Elastic constant C12, volume per atom, maximum zone-centre phonon frequency without LO shift and elastic constant C44 computed for crystals that contain cerium

Below are the elastic constant C12, volume per atom, maximum zone-centre phonon frequency without LO shift and elastic constant C44 of 9 crystals that contain cerium. The calculations used PET-OMat-S as implemented in UPET 0.3.1.

```
crystal             C12 (GPa)  volume per atom (Å³)  max. phonon at Γ, no LO shift (cm⁻¹)  C44 (GPa)
CeIn2As2 (P-3m1)        69.89                 26.78                                   153         22
LaCeAl2Sn2 (P-6m2)      48.19                 26.19                                   307         47
CeAg2As2 (P-3m1)        47.36                 22.26                                   171         23
Ce2FeRuSi2 (P-4m2)      64.53                 19.13                                   375         13
CeCo2GeSn (I4mm)        60.99                 18.33                                   280         54
CeGa2Co2 (I4/mmm)       91.00                 16.70                                   277         34
CeZrNi4 (F-43m)        108.08                 14.80                                   289         51
CeO2 (fluorite)         93.36                 13.59                                   416         49
Ce2AlFeO6 (P4/mmm)      45.40                 11.37                                   691         87
```

The volume per atom ranges from 11.37 Å³ for Ce2AlFeO6 to 26.78 Å³ for CeIn2As2. The elastic constant C44 and the volume per atom tend to move in opposite directions: a higher elastic constant C44 usually comes with a smaller volume per atom.

LaCeAl2Sn2 and Ce2FeRuSi2 go against this tendency. LaCeAl2Sn2 has the higher elastic constant C44 (47 GPa against 13 GPa), yet its volume per atom is larger: 26.19 Å³ against 19.13 Å³. Also compare CeCo2GeSn with CeO2. Although the elastic constant C44 of CeCo2GeSn is higher (54 GPa versus 49 GPa), its volume per atom is larger (18.33 Å³ versus 13.59 Å³).